Here are the distance to the site's neighbours and gap between filled and empty levels I got for 7 tellurium-doped crystals that contain selenium. All values were calculated in tblite with GFN1-xTB.

```
crystal   crystal structure                             defect  mean distance to neighbours (Å)  gap between filled and empty levels (eV)
ZrSeS                  Imma         Te-doped, cell of 24 atoms                             2.91                                      0.25
TiSeS                     –  Te-doped, sheet, cell of 36 atoms                             2.74                                      0.13
WMoSe4                P-6m2         Te-doped, cell of 24 atoms                             2.73                                      0.96
WMoSe2S2               P3m1         Te-doped, cell of 48 atoms                             2.73                                      0.96
WSeS                  P-6m2         Te-doped, cell of 24 atoms                             2.71                                      1.22
Pt3Se4S2                  –  Te-doped, sheet, cell of 27 atoms                             2.65                                      1.01
PtSe2                     –  Te-doped, sheet, cell of 36 atoms                             2.64                                      0.99
```

Te-doped WSeS had the largest gap between filled and empty levels in the table (1.22 eV), and Te-doped TiSeS had the smallest gap between filled and empty levels (0.13 eV). Crystals with a larger gap between filled and empty levels mostly had a smaller distance to the site's neighbours. Te-doped WSeS and Te-doped PtSe2 did not fit this. The gap between filled and empty levels of Te-doped WSeS was larger (1.22 eV against 0.99 eV), but its distance to the site's neighbours was larger, 2.71 Å against 2.64 Å. Taking only the 3 crystals that contain tungsten, I got a mean gap between filled and empty levels of 1.05 eV. The others gave a mean of 0.59 eV.